Table of minimum direct gap and volume per atom for crystals that contain fluorine

The table below gives the minimum direct gap and volume per atom of 8 crystals that contain fluorine, calculated with PBEsol in the unnamed code.

| crystal | minimum direct gap (eV) | volume per atom (Å³) |
|---|---|---|
| SrF2 (fluorite) | 7.0 | 15.91 |
| ScF3 (ReO3 type) | 6.8 | 16.25 |
| KZnF3 (cubic perovskite) | 5.5 | 13.31 |
| PbF2 (Pnma) | 4.5 | 15.81 |
| PbF2 (fluorite) | 4.5 | 17.10 |
| BaZnBO3F (P-6) | 4.3 | 13.42 |
| ZnF2 (rutile) | 3.5 | 11.60 |
| CdF2 (fluorite) | 3.4 | 13.01 |

There is a general tendency for the volume per atom to be larger where the minimum direct gap is larger. An exception can be seen in SrF2, whose minimum direct gap (7.0 eV) is larger than that of PbF2 (fluorite) (4.5 eV), while its volume per atom (15.91 Å³) is smaller than that of PbF2 (fluorite) (17.10 Å³). The largest minimum direct gap belongs to SrF2 (7.0 eV), and the smallest minimum direct gap to CdF2 (3.4 eV).